Formation energy and band gap of crystals of space group Pm that contain bromine

Using VASP with PBEsol, we computed the formation energy and band gap of 9 crystals of space group Pm that contain bromine, and the table reports the results.

```
crystal        formation energy (eV/atom)  band gap (eV)
Li4H8I2BrClO4                       -1.32          3.998
Cs2Mg2I3BrCl2                       -1.70          3.688
La2Br3Cl3                           -2.35          3.470
SrCa3Br2N2                          -1.52          2.108
Sr3CaBr2N2                          -1.45          1.872
Ga4As2BrCl                          -0.27          0.713
VMnAs2Br2                           -0.31          0.000
VMnP2Br2                            -0.36          0.000
FeNiP2Br2                           -0.28          0.000
```

A mean band gap of 2.967 eV is found for the 4 crystals that contain chlorine, compared with 0.796 eV for the rest. A larger band gap is mostly accompanied by a lower formation energy in this set, though not in every case. Compared with La2Br3Cl3, Li4H8I2BrClO4 has a larger band gap (3.998 eV versus 3.470 eV) but a formation energy that is higher (-1.32 eV/atom versus -2.35 eV/atom), contrary to the general tendency.

With PBEsol, calculated band gaps usually fall below the measured values.